Crystals of space group P-6m2: volume per atom, effective electron mass and band gap

In this section we look at 7 crystals of space group P-6m2, whose volume per atom, effective electron mass and band gap were calculated with r2SCAN+rVV10 in VASP 6.6.1 and are given in the table below. The column for the mean atomic mass requires no calculation, as it is given by the formula of each crystal.

| crystal | volume per atom (Å³) | electron mass (mₑ) | band gap (eV) | mean atomic mass (u) |
|---|---|---|---|---|
| GePbC2 | 17.68 | 0.13 | 0.394 | 76.0 |
| SiSnC2 | 17.03 | 0.34 | 0.682 | 42.7 |
| GaBP2 | 20.48 | 0.35 | 0.731 | 35.6 |
| ScPbSbBr2 | 43.63 | 0.43 | 0.838 | 106.7 |
| CuAgSi4N6 | 10.70 | 0.45 | 0.307 | 30.6 |
| WMoO4 | 11.32 | 0.63 | 0.488 | 57.3 |
| ZnSnS2 | 27.12 | 0.76 | 0.739 | 62.1 |

The band gap ranges from 0.307 eV for CuAgSi4N6 up to 0.838 eV for ScPbSbBr2. The table suggests that the band gap generally follows the volume per atom: crystals whose volume per atom is larger mostly have a band gap that is larger too. Looking closely, GePbC2 and SiSnC2 do not fit the pattern. The volume per atom is 17.68 Å³ for GePbC2 and 17.03 Å³ for SiSnC2, while the band gap is 0.394 eV for GePbC2 and 0.682 eV for SiSnC2, so the band gap of GePbC2 is smaller.